Below are density and effective electron mass of 19 crystals that contain gallium. They come from PBE calculations run in VASP. Unlike the other columns, the mean atomic mass follows from the formula and was not calculated.

| crystal | density (g/cm³) | mean atomic mass (u) | electron mass (mₑ) |
|---|---|---|---|
| Al2Ga5InAs8 (Cm) | 4.75 | 69.8 | 0.03 |
| Al3Ga5As8 (Cm) | 4.51 | 64.3 | 0.05 |
| GaInN2 (Cm) | 6.38 | 53.1 | 0.05 |
| GaInN2 (Pmc2_1) | 6.40 | 53.1 | 0.05 |
| AlGa3As3P (Amm2) | 4.45 | 61.5 | 0.05 |
| GaIn2P3 (C222_1) | 4.44 | 65.4 | 0.06 |
| Ga8SbP7 (Cm) | 4.26 | 56.0 | 0.09 |
| Ga5InN6 (Pm) | 6.09 | 45.6 | 0.11 |
| AlGa4P4N (Cm) | 3.92 | 44.4 | 0.11 |
| AlGa3In2N6 (Cm) | 5.89 | 45.8 | 0.12 |
| Ga2Cd3GeO8 (Cm) | 6.31 | 48.4 | 0.13 |
| Al6Ga2P7N (Cm) | 2.86 | 33.3 | 0.19 |
| Al2GaInN4 (Cm) | 5.04 | 36.8 | 0.19 |
| Ga3AlN4 (Pc) | 5.28 | 36.5 | 0.20 |
| Sc4GaN5 (C2/m) | 4.73 | 32.0 | 0.31 |
| YMgGaO4 (I4mm) | 4.99 | 35.3 | 0.34 |
| Sc4AlGaN6 (C2/m) | 4.62 | 30.0 | 0.36 |
| Sc2GaInN4 (Pmm2) | 5.94 | 41.3 | 0.45 |
| Ti2AlGa3O9 (P-3m1) | 4.29 | 31.7 | 0.73 |

The largest effective electron mass belongs to Ti2AlGa3O9. The smallest belongs to Al2Ga5InAs8. The mean atomic mass and the effective electron mass tend to move in opposite directions.

The tendency does not hold for Sc2GaInN4 and Al6Ga2P7N. Sc2GaInN4 has a higher mean atomic mass (41.3 u vs. 33.3 u). Its effective electron mass is nonetheless larger (0.45 mₑ vs. 0.19 mₑ). GaIn2P3 likewise runs against the tendency when compared with GaInN2 (Cm). The mean atomic mass of GaIn2P3 is 65.4 u, which is higher than the 53.1 u of GaInN2 (Cm). Its effective electron mass, however, is 0.06 mₑ and thus larger than 0.05 mₑ. Averaged over the 3 crystals that contain oxygen, the effective electron mass is 0.40 mₑ. The remaining crystals give 0.15 mₑ. The mean atomic mass hardly separates Sc4GaN5 (32.0 u) from Ti2AlGa3O9 (31.7 u). The effective electron mass does, at 0.31 mₑ and 0.73 mₑ.